For 9 crystals that contain iodine, the minimum direct gap and density were calculated with r2SCAN+D3(BJ), using GPAW 26.7.0, and are listed in the table.

| crystal | structure | minimum direct gap (eV) | density (g/cm³) |
|---|---|---|---|
| AsI3 | R-3 | 2.443 | 4.94 |
| TeI | Aea2 | 1.295 | 5.57 |
| HgIBr | P-4m2 | 1.306 | 6.08 |
| SbI3 | R-3 | 2.299 | 5.00 |
| CsGeI3 | cubic perovskite | 0.544 | 4.69 |
| PbH9C3I | P2_1/m | 3.645 | 3.50 |
| Cd2AsI | R3m | 0.163 | 5.38 |
| Mg3ICl5 | P31m | 5.593 | 2.81 |
| LiI | rock salt | 5.269 | 4.19 |

Among these crystals, HgIBr has the highest density (6.08 g/cm³) and Mg3ICl5 the lowest (2.81 g/cm³). In most cases, a crystal whose minimum direct gap is larger has a lower density. Compare HgIBr with CsGeI3: the minimum direct gap is 1.306 eV for HgIBr and 0.544 eV for CsGeI3, so HgIBr has the larger minimum direct gap. Its density, however, is higher, 6.08 g/cm³ against 4.69 g/cm³.